The table lists elastic constant C44, elastic constant C33 and bulk modulus for 21 crystals that contain aluminium, calculated with PBE in VASP 6.6.1.

```
crystal     structure  C44 (GPa)  C33 (GPa)  bulk modulus (GPa)
AlInBi2          P3m1      14.08       69.8               34.15
CaAl2          P6/mmm      43.73       41.0               45.94
Al3GaSb3As        R3m      27.30      104.4               51.33
AlGaAg2Se4        I-4      22.66       62.5               51.59
NaLiAl2Se4     P4/mmm      27.19      140.7               56.27
Al2GaSbAs2       P3m1      30.61      117.6               56.62
ScAlAs2          P3m1       9.26       91.7               58.22
AlGaAg2S4         I-4      26.14       76.1               62.31
AlGa2As2P       I-4m2      54.47      109.3               67.72
Al3P2N           P3m1      44.33      226.2               97.45
TiAlAg           P3m1      28.93      191.1               99.51
La2AlBiO6         R-3      32.16      188.9              119.45
Al5Ni2Cu3      P4/mmm     102.81      160.7              135.78
ScAl2BiO6          R3      80.27      228.0              154.01
Al2InN3          P3m1      69.07      365.7              162.63
Al2GaInN4       P-42m     129.83      234.4              167.29
AlAuO2           R-3m      35.65      447.6              172.92
AlGa2N3         I-4m2     154.65      258.9              178.64
ScAl5N6            R3     104.32      252.4              179.01
Sc3AlN4        P4/mmm     175.06      381.4              202.28
Sc3AlN4          R-3m     135.83      451.1              207.70
```

Where the bulk modulus is higher, the elastic constant C33 is usually higher too. Compared with NaLiAl2Se4, AlGaAg2S4 has a higher bulk modulus (62.31 GPa against 56.27 GPa) but a lower elastic constant C33 (76.1 GPa against 140.7 GPa), contrary to the tendency. The elastic constant C33 ranges from 41.0 GPa for CaAl2 to 451.1 GPa for Sc3AlN4 (R-3m). Whether each of these crystals can actually be made is not established by calculations of this kind, and some are known only on paper.